Crystals of space group P6_3mc: elastic constant C44 and Young's modulus

The table below lists 8 crystals of space group P6_3mc with their elastic constant C44 and Young's modulus, all calculated with r2SCAN in the unnamed code.

\begin{tabular}{lrr}
\hline
crystal & C44 (GPa) & Young's modulus (GPa) \\
\hline
KSnSb & 15 & 37.1 \\
KGeSb & 16 & 46.1 \\
ZnS & 31 & 92.8 \\
Ga2InAs3 & 31 & 96.3 \\
Ga2InP3 & 38 & 116.3 \\
MgZn2O3 & 43 & 122.0 \\
Ga2InN3 & 70 & 218.5 \\
MoSiC2 & 86 & 283.2 \\
\hline
\end{tabular}

There is a general tendency for the elastic constant C44 to be higher in crystals whose Young's modulus is higher. For the elastic constant C44, the two extremes are MoSiC2, at 86 GPa, and KSnSb, at 15 GPa. For Ga2InN3 70 GPa, Ga2InP3 38 GPa, Ga2InAs3 31 GPa, which differ only in one element from the same group, the elastic constant C44 decreases from each crystal to the next.